**A table of band gaps for crystals that contain aluminium**

For this exercise we took 13 crystals that contain aluminium and calculated their band gaps with HSE06@PBE, using GPAW 26.7.0. The results are in the table. Before these calculations, the crystal structures had been relaxed with LDA. The column with the mean atomic mass was taken from the formulas, not from the calculations.

```
crystal,mean atomic mass (u),band gap (eV)
Al6Sb2As3P (Pmm2),55.10,1.47
Al2AsP (R3m),39.96,2.03
Al2Te3 (Cc),87.35,1.87
Al2GaInSe6 (Cm),71.23,2.18
Al3InO6 (R3),29.18,5.65
Al2CO (P-6m2),20.49,3.11
NbAlO4 (P-4m2),30.65,4.37
Sr2NbAlO6 (P4/mmm),39.11,2.51
LiAlSe2 (R-3m),47.97,2.34
AlN (NiAs type),20.49,6.39
Ga3AlN4 (P-43m),36.52,3.84
Li3AlGa2O6 (C2/m),23.60,6.60
NaAlH2CO5 (Imma),14.40,7.44
```

When we sorted the crystals by band gap, the mean atomic mass mostly went the other way: where the band gap was larger, the mean atomic mass was usually lower. The trend did not hold for every pair. Al3InO6 had the larger band gap (5.65 eV against 3.11 eV), yet its mean atomic mass (29.18 u) was higher than that of Al2CO (20.49 u). Looking down the band gap column, we found the largest value for NaAlH2CO5 (7.44 eV) and the smallest for Al6Sb2As3P (1.47 eV).